This memo covers 15 crystals that contain scandium. Their Debye temperature, elastic constant C11 and formation energy were calculated with UPET using PET-OMat-S+D3(BJ), and the results are tabulated below.

| crystal | structure | elastic Debye temperature (K) | C11 (GPa) | formation energy (eV/atom) |
|---|---|---|---|---|
| ScAlGaN3 | P3m1 | 798.74 | 457.04 | −1.1883 |
| ScAl2InN4 | P4/mmm | 787.70 | 432.80 | −0.9741 |
| Sc2AlInN4 | P4/mmm | 741.16 | 411.52 | −1.2640 |
| YSc5N6 | P4/mmm | 821.21 | 395.17 | −2.0609 |
| Sc2AlIn2N5 | R3m | 657.63 | 373.37 | −1.0120 |
| YSc2N3 | P-3m1 | 763.38 | 371.84 | −2.0233 |
| Y2Sc3N5 | R-3m | 739.75 | 362.76 | −2.0056 |
| Sc2GaIn2N5 | R3m | 565.00 | 348.95 | −0.7972 |
| Y2Sc3In2N7 | R3m | 604.35 | 347.91 | −1.3948 |
| ScGaInN3 | P3m1 | 560.37 | 347.26 | −0.6859 |
| YScInN3 | P3m1 | 567.82 | 338.56 | −1.2854 |
| Sc4C3 | R-3m | 461.73 | 172.01 | −0.3772 |
| ScInB2S6 | R-3 | 393.70 | 141.85 | −0.8629 |
| LuScB2S6 | R-3 | 353.39 | 136.19 | −1.2325 |
| YScB2S6 | R-3 | 383.34 | 131.33 | −1.2440 |

ScAlGaN3 shows the highest elastic constant C11 in the table, at 457.04 GPa, whilst YScB2S6 shows the lowest, at 131.33 GPa. There is a general tendency for the Debye temperature to be higher where the elastic constant C11 is higher. This does not hold for every pair. ScAl2InN4 has the higher elastic constant C11 (432.80 GPa against 395.17 GPa for YSc5N6), yet its Debye temperature is lower: 787.70 K against 821.21 K. Averaged over the 11 crystals that contain nitrogen, the elastic constant C11 is 380.65 GPa. For the others the mean is 145.34 GPa.